**Computed minimum direct gaps of crystals that contain tungsten**

The following table covers 13 crystals that contain tungsten. It shows their calculated minimum direct gaps, obtained with r2SCAN+D3(BJ) in GPAW. The mean atomic mass is not a calculated result. It follows directly from the formula of each crystal.

\begin{tabular}{lrr}
\hline
crystal & mean atomic mass (u) & minimum direct gap (eV) \\
\hline
W3MoS8 (R3m) & 75 & 1.9 \\
WSeS (P-3m1) & 98 & 1.8 \\
WMo2S6 (P-6m2) & 63 & 1.6 \\
WMo3Se2S6 (Cm) & 68 & 1.6 \\
W3Se2S4 (Cm) & 93 & 1.6 \\
W2TeS3 (Pmc2\_1) & 99 & 1.5 \\
WMoSe2S2 (P-3m1) & 84 & 1.4 \\
W2TeSe3 (C2/m) & 122 & 1.4 \\
WMoSe4 (P-6m2) & 99 & 1.3 \\
WSnS4 (P-6m2) & 72 & 1.3 \\
W2Mo2SeS7 (P3m1) & 72 & 1.2 \\
WS3 (P4/ncc) & 70 & 1.1 \\
W2Se3S (P-6m2) & 106 & 0.8 \\
\hline
\end{tabular}

Knowing the mean atomic mass of a crystal here tells us little about its minimum direct gap. The two are not clearly related. WSeS and WMoSe4 have nearly the same mean atomic mass, 98 u and 99 u. Their values of minimum direct gap, however, differ clearly: 1.8 eV against 1.3 eV.